Calculated formation energy and effective hole mass of crystals of three elements

Using GPAW at the RPBE level, we obtain the formation energy and effective hole mass for 9 crystals of three elements. The table below summarizes them.

```
crystal         formation energy (eV/atom)  hole mass (mₑ)
Si5PbC6 (P31m)                       0.091             0.6
ZnBeS2 (P-4m2)                      -0.854             0.5
YInN2 (R-3m)                        -0.550             0.6
Si5SnC6 (P31m)                      -0.037             0.6
TiSiO4 (Cmmm)                       -2.505             2.0
CdZnS2 (P-4m2)                      -0.696             0.3
ScInN2 (R-3m)                       -0.597             0.4
HfSiC2 (P3m1)                       -0.101             0.9
Al5InP6 (P3m1)                      -0.553             0.4
```

Si5PbC6 shows the highest formation energy in the table (0.091 eV/atom), while TiSiO4 shows the lowest (-2.505 eV/atom). The effective hole mass does not follow the formation energy in any evident way here. The 3 crystals that contain carbon have a mean formation energy of -0.016 eV/atom, the others one of -0.959 eV/atom.